The table below lists density, density of states near the Fermi level and lattice parameter a for 6 crystals of the CsCl type that contain palladium, calculated with HSE06 in the unnamed code. Unlike the other columns, the mean atomic mass was not calculated but derived from the formula.

| crystal | mean atomic mass (u) | density (g/cm³) | DOS within 0.2 eV of the Fermi level (states/eV per atom) | a (Å) |
|---|---|---|---|---|
| LiPd | 56.7 | 7.16 | 0.2 | 2.97 |
| AlPd | 66.7 | 7.79 | 0.3 | 3.05 |
| GaPd | 88.1 | 9.95 | 0.3 | 3.09 |
| TaPd | 143.7 | 14.43 | 1.1 | 3.21 |
| CdPd | 109.4 | 10.58 | 0.3 | 3.25 |
| InPd | 110.6 | 10.50 | 0.3 | 3.27 |

A higher density mostly goes together with a higher mean atomic mass in this table. CdPd and InPd do not follow the tendency. The density is 10.58 g/cm³ for CdPd and 10.50 g/cm³ for InPd, so higher for CdPd, while the mean atomic mass of CdPd (109.4 u) is lower than that of InPd (110.6 u).

The series AlPd 7.79 g/cm³, GaPd 9.95 g/cm³, InPd 10.50 g/cm³ replaces one element by the next heavier member of its group each time. The density increases at every step. Of all entries, TaPd has the highest density (14.43 g/cm³) and LiPd the lowest (7.16 g/cm³).